The elastic constant C11, mean nearest-neighbour distance and shear modulus of crystals of space group I4/mmm

The table below gives the elastic constant C11, mean nearest-neighbour distance and shear modulus of 7 crystals of space group I4/mmm. All values come from LDA calculations carried out in the unnamed code.

| crystal | C11 (GPa) | mean nearest-neighbour distance (Å) | shear modulus (GPa) |
|---|---|---|---|
| KNaGa3 | 91 | 2.76 | 15.2 |
| Mg8SiGe2Sn | 109 | 2.74 | 42.6 |
| WGe2 | 357 | 2.65 | 151.1 |
| Hg3TeS2 | 107 | 2.65 | 24.6 |
| WSi2 | 457 | 2.58 | 205.2 |
| AlFe7 | 410 | 2.37 | 107.0 |
| Hf4CN2 | 458 | 2.21 | 129.6 |

The shear modulus spans a range from 15.2 GPa for KNaGa3 to 205.2 GPa for WSi2. The table shows a general tendency for the shear modulus to rise as the elastic constant C11 rises. Compare AlFe7 with WGe2. The elastic constant C11 of AlFe7 is higher (410 GPa against 357 GPa), while its shear modulus is lower (107.0 GPa against 151.1 GPa).